Exercise on crystals of the CdI2 type: Poisson's ratio, minimum optical phonon frequency, Young's modulus and lattice parameter c

Using CP2K 2026.2 at the optB88-vdW level, we computed the Poisson's ratio, minimum optical phonon frequency, Young's modulus and lattice parameter c of 9 crystals of the CdI2 type. The table collects these results.

```
crystal  Poisson's ratio  min. optical phonon at Γ (cm⁻¹)  Young's modulus (GPa)  c (Å)
LiAu2             0.3894                               33                  62.86   6.91
SnSe2             0.2734                              117                  42.90   6.11
SiO2              0.2688                              527                 144.19   4.38
TiSe2             0.2413                              120                  55.00   6.13
SiSe2             0.2399                              125                  60.60   6.19
HfS2              0.2276                              148                  65.69   5.78
SiS2              0.2249                              229                  80.24   5.81
HfTe2             0.2240                               94                  45.54   6.86
PtS2              0.2127                              286                  92.60   5.04
```

Crystals with a higher minimum optical phonon frequency mostly have a smaller lattice parameter c, although this is a tendency rather than a strict rule. The tendency does not hold for SiSe2 and SnSe2. The minimum optical phonon frequency of SiSe2 is higher, 125 cm⁻¹ against 117 cm⁻¹, but its lattice parameter c, 6.19 Å, is larger than that of SnSe2, 6.11 Å. The minimum optical phonon frequency is highest for SiO2, at 527 cm⁻¹, and lowest for LiAu2, at 33 cm⁻¹. In the series SiO2 527 cm⁻¹, SiS2 229 cm⁻¹, SiSe2 125 cm⁻¹, one element moves down its group of the periodic table, and the minimum optical phonon frequency falls at each step. Split the table into the 3 crystals that contain silicon and the rest. The mean minimum optical phonon frequency is 294 cm⁻¹ in the first group and 133 cm⁻¹ in the second.